We report here the effective hole mass and volume per atom of 7 crystals of three elements, each calculated with PBEsol in VASP 6.6.1.

| crystal | structure | hole mass (mₑ) | volume per atom (Å³) |
|---|---|---|---|
| Cd7Se3S4 | R3m | 0.3 | 26.2 |
| Al5Sb4As | Cm | 0.2 | 28.0 |
| MgCd4S5 | I-4 | 0.4 | 24.4 |
| Ta3B3N8 | P-6 | 1.2 | 11.1 |
| Ag6ICl5 | Cmmm | 0.5 | 21.4 |
| Si2GeO6 | C2/c | 2.3 | 11.0 |
| ScAl3N4 | C2/m | 0.5 | 10.6 |

The volume per atom ranges from 10.6 Å³ for ScAl3N4 to 28.0 Å³ for Al5Sb4As. Crystals with a larger effective hole mass tend to have a smaller volume per atom. Exceptions do occur. Ta3B3N8 has a larger effective hole mass than ScAl3N4 (1.2 mₑ against 0.5 mₑ), yet its volume per atom is larger (11.1 Å³ against 10.6 Å³).